The table lists the band gaps of 11 crystals that contain oxygen, calculated with SCAN in VASP. The calculations start from structures that had already been relaxed with PBE. The mean atomic mass is given by the composition alone and requires no calculation of the crystal.

| crystal | structure | band gap (eV) | mean atomic mass (u) |
|---|---|---|---|
| AlGaIn2O6 | P-6m2 | 2.095 | 42 |
| ZrTiO4 | Pc | 3.264 | 34 |
| Li2NbVO6 | R-3 | 1.589 | 25 |
| V2Zn2O7 | C2/m | 2.501 | 31 |
| Si2GeSnO8 | C2 | 3.828 | 31 |
| Ba2MgIrO6 | Fm-3m | 0.000 | 59 |
| AlAgMo2O8 | P2 | 1.159 | 38 |
| SiGeO4 | Cc | 4.721 | 27 |
| Ti2VWO8 | Pmmm | 0.000 | 38 |
| MgZn2O3 | P3m1 | 1.547 | 34 |
| Li2IrOsO6 | R-3 | 0.000 | 49 |

On the whole, the band gap falls as the mean atomic mass rises, though the trend admits exceptions. ZrTiO4 has a higher mean atomic mass than Li2NbVO6 (34 u against 25 u), yet its band gap is larger, at 3.264 eV against 1.589 eV.